Crystals of space group P4/m: shear modulus and elastic constant C44

For 9 crystals of space group P4/m we calculated shear modulus and elastic constant C44 with PET-OMAD-S, using UPET, and collected the results in the table. These results do not show that each crystal can be made. Some of them exist only on paper.

| crystal | shear modulus (GPa) | C44 (GPa) |
|---|---|---|
| Cs2GeSnI6 | 9 | 6 |
| Y4Pd4SiBi | 29 | 36 |
| Y4GaPd4Bi | 31 | 36 |
| Y4InPd4Bi | 33 | 38 |
| Li2TaSbO6 | 97 | 69 |
| Li2TaNbO6 | 98 | 63 |
| SrTiB4C4 | 100 | 51 |
| Li2TaAsO6 | 113 | 87 |
| Li2TaPO6 | 133 | 102 |

The shear modulus ranges from 9 GPa for Cs2GeSnI6 up to 133 GPa for Li2TaPO6. The shear modulus and the elastic constant C44 tend to rise together: a higher shear modulus usually comes with a higher elastic constant C44. Compare SrTiB4C4 with Li2TaSbO6. With 100 GPa, SrTiB4C4 has a higher shear modulus than Li2TaSbO6 (97 GPa), and still its elastic constant C44 of 51 GPa is lower than that of Li2TaSbO6, which is 69 GPa. The shear modulus drops steadily along Li2TaPO6 133 GPa, Li2TaAsO6 113 GPa, Li2TaSbO6 97 GPa, where a single element is replaced by the next one down its group. The 4 crystals that contain lithium have a mean shear modulus of 110 GPa. The others average 40 GPa.